### Effective hole mass and band gap of crystals of space group Cm

Here we collect the effective hole mass and band gap of 14 crystals of space group Cm. Every value was calculated with PBEsol, using VASP.

```
crystal        hole mass (mₑ)  band gap (eV)
MgTaVO6                  2.11          2.410
TaVSb2O10                2.08          1.137
Al3In2Sb2As3             0.11          0.579
HfSi2Ge4SnO16            1.44          2.078
ZnGaCuS3                 0.39          0.601
Mg3CdSe4                 0.43          1.891
YAl3P4                   1.08          1.460
Al3Ga2InAs3P3            0.21          1.247
Zn4S3O                   0.36          0.687
In5AsP4                  0.08          0.341
YGa2BN4                  1.39          1.120
YGaInN3                  1.73          1.678
Al6GaAs6P                0.23          1.301
Y3AlGa2In2N8             1.12          1.314
```

If you sort the crystals by effective hole mass, the band gap generally climbs along with it, if not at every single step. Not every crystal fits, though. TaVSb2O10 has a larger effective hole mass than Mg3CdSe4 (2.08 mₑ against 0.43 mₑ), yet a smaller band gap (1.137 eV against 1.891 eV). On average, the effective hole mass is 0.16 mₑ for the 4 crystals that contain arsenic and 1.21 mₑ for the rest.